Below are 15 films that contain barium. For each one, VASP calculations at the PBEsol level give the work function and mean nearest-neighbour distance shown.

| crystal | crystal structure | film | work function (eV) | mean nearest-neighbour distance (Å) |
|---|---|---|---|---|
| BaCu2As2(101) | I4/mmm | 11.8 Å | 4.44 | 2.563 |
| BaCu2AsP(100) | I4mm | 8.2 Å | 4.10 | 2.507 |
| BaCr2As2(101) | I4/mmm | 11.5 Å | 4.08 | 2.575 |
| BaMn2P2(101) | I4/mmm | 3.6 Å | 4.00 | 2.406 |
| BaPtSb(11-20) | P-6m2 | 4.5 Å | 3.56 | 2.813 |
| BaPdAs(11-20) | P-6m2 | 8.6 Å | 3.34 | 2.712 |
| BaSrCuO3(010) | Imm2 | 6.0 Å | 3.26 | 2.128 |
| BaSrCuO4(001) | – | 12 Å, Ba at the surface | 3.22 | 2.105 |
| BaSi2(11-20) | P6/mmm | 16.4 Å | 3.13 | 2.713 |
| Ba3GaPt2Si3(001) | – | 10 Å, Ga at the surface | 3.09 | 2.631 |
| BaPtSi(001) | – | 10 Å, Pt at the surface | 3.05 | 2.593 |
| BaSn3(0001) | P6_3/mmc | 5.4 Å | 2.97 | 3.193 |
| BaLi4N2(110) | I4_1/amd | 4.1 Å | 2.86 | 2.002 |
| Ba4NaMg7(10-10) | – | 11 Å, Na at the surface | 2.45 | 3.319 |
| BaCaN(11-20) | – | 7 Å, Ba at the surface | 1.90 | 2.321 |

The mean nearest-neighbour distance ranges from 2.002 Å for BaLi4N2(110) up to 3.319 Å for Ba4NaMg7(10-10). This set of crystals shows no clear link between work function and mean nearest-neighbour distance.